Calculations with MACE-MPA-0 in MACE 0.3.16 were carried out for 15 point defects in crystals that contain magnesium, and the resulting maximum shift of a host atom, outward shift of the neighbours and defect formation energy are tabulated below.

```
crystal,crystal structure,defect,max. shift of a host atom (Å),mean outward shift of neighbours (Å),defect formation energy (eV)
MgZn5O6,P3m1,"Zn vacancy (site 3 of 5), cell of 35 atoms",0.5,0.2,4.412
MgIn4CdO8,F-43m,"O vacancy (next to 3 In and 1 Mg), cell of 27 atoms",0.6,0.1,4.872
MgSc2O4,spinel,"O vacancy, cell of 27 atoms",0.1,0.1,7.059
MgZn2O3,P3m1,"Zn-on-Mg antisite (site 1 of 2), cell of 36 atoms",0.0,0.0,2.348
Mg2ZnHgO4,P4/mmm,"Zn-on-Mg antisite, cell of 32 atoms",0.2,0.0,2.786
Li11Mg,P-6m2,"Li vacancy (site 2 of 6), cell of 47 atoms",0.9,0.0,0.551
MgHf3N4,Pm-3m,"N vacancy (next to 6 Hf), cell of 31 atoms",0.0,0.0,3.863
Mg3CdO4,Pm,"O vacancy (site 3 of 4), cell of 31 atoms",0.5,0.0,4.980
MgAl2,cubic Laves,"Al-on-Mg antisite, cell of 48 atoms",0.0,0.0,0.598
MgZnO2,P4/mmm,"O vacancy (next to 2 Mg and 4 Zn), cell of 31 atoms",0.2,-0.1,5.266
Mg4Se3S,Pm,"Mg vacancy (site 4 of 4), cell of 31 atoms",0.1,-0.1,3.916
MgAl4CdO8,F-43m,"O vacancy (next to 3 Al and 1 Cd), cell of 27 atoms",0.7,-0.1,5.137
YbMg2Bi2,P-3m1,"Mg vacancy, −1.2% biaxial strain in the (0001) plane, cell of 29 atoms",0.2,-0.1,1.370
Mg2GeO4,spinel,"O vacancy, cell of 27 atoms",0.2,-0.2,4.967
LaMg4Si3,P4/mmm,"Si vacancy (9-fold site), cell of 31 atoms",0.2,-0.2,1.414
```

The highest defect formation energy in the table is found for the O vacancy in MgSc2O4, at 7.059 eV, and the lowest defect formation energy for the Li vacancy in Li11Mg, at 0.551 eV. No clear relation between the maximum shift of a host atom and the defect formation energy can be seen in this table.

All defects are taken as neutral. Their energies refer to atoms exchanged with the pure elements.